# Crystals that contain scandium: formation energy and linear thermal expansion coefficient at 300 K

Below are formation energy and linear thermal expansion coefficient at 300 K for 9 crystals that contain scandium, as obtained from calculations with r2SCAN in VASP. Mean atomic masses are derived from the formulas, not from the calculations.

| crystal | structure | mean atomic mass (u) | formation energy (eV/atom) | linear thermal expansion at 300 K (×10⁻⁶/K) |
|---|---|---|---|---|
| ScAlO3 | R3c | 23.99 | -3.579 | 5.23 |
| Sc2AlN3 | P-3m1 | 26.49 | -1.898 | 7.67 |
| ScVO4 | Cmcm | 26.65 | -3.155 | 4.96 |
| ScNbO4 | P2/c | 33.64 | -3.412 | 3.92 |
| YSc2N3 | P-3m1 | 36.81 | -2.104 | 8.08 |
| Sc2InN3 | P-3m1 | 41.13 | -1.437 | 8.29 |
| Sc7Ti | P-6m2 | 45.32 | 0.047 | 7.91 |
| Sc3InO | Pm-3m | 53.14 | -1.636 | 11.26 |
| ScInTe2 | R-3m | 103.74 | -1.004 | 24.06 |

The data show a tendency for linear thermal expansion coefficient at 300 K to increase with mean atomic mass: entries with a higher mean atomic mass mostly have a larger linear thermal expansion coefficient at 300 K. The tendency does not hold for ScNbO4 compared with ScAlO3. With mean atomic mass values of 33.64 u and 23.99 u, their linear thermal expansion coefficients at 300 K are 3.92 ×10⁻⁶/K and 5.23 ×10⁻⁶/K, so the linear thermal expansion coefficient at 300 K of ScNbO4 is smaller. The mean linear thermal expansion coefficient at 300 K is 14.54 ×10⁻⁶/K among the 3 crystals that contain indium and 6.29 ×10⁻⁶/K among the rest.